Collected below are the minimum direct gap and effective electron mass of 14 crystals that contain nitrogen, obtained from AM05 calculations carried out with VASP 6.6.1. The crystal structures had been relaxed beforehand with PBEsol. Only the mean atomic mass is independent of the calculations. It is obtained from the formula of each crystal.

```
crystal           minimum direct gap (eV)  electron mass (mₑ)  mean atomic mass (u)
Si5GeN8 (Pm)                         4.13               0.490                  23.2
MgZnSi2N4 (Pc)                       4.10               0.353                  25.2
HfSi5N8 (I-4)                        3.45               0.838                  30.8
Al2GaBN4 (P3m1)                      3.30               0.387                  23.8
Al2GaN3 (P6_3mc)                     3.24               0.265                  27.6
Si3Ge3N8 (P-6)                       3.15               0.373                  29.6
Si3Ge3N8 (C2)                        3.11               0.386                  29.6
AlGa2BN4 (Cm)                        2.85               0.330                  29.2
Mg2Ge2N3Cl3 (R3)                     1.92               0.396                  34.2
Ge3N2O3 (Cmc2_1)                     1.47               0.216                  36.7
B3PN2 (I-4m2)                        1.46               0.412                  15.2
HgN2 (C2/m)                          1.05               0.166                  76.2
AlIn2BN4 (Cm)                        0.77               0.171                  40.4
GeSn2N4 (P2_1/m)                     0.63               0.136                  52.3
```

No crystal in the table exceeds Si5GeN8 in minimum direct gap (4.13 eV), and none falls below GeSn2N4 (0.63 eV). The table shows a general tendency for the mean atomic mass to decrease with increasing minimum direct gap, even if individual crystals depart from it.

A comparison of HfSi5N8 with B3PN2 runs the other way. With 3.45 eV against 1.46 eV, the minimum direct gap of HfSi5N8 is larger, while its mean atomic mass, 30.8 u against 15.2 u, is higher. Averaged over the 5 crystals that contain silicon, the minimum direct gap is 3.59 eV, whereas the others average 1.85 eV.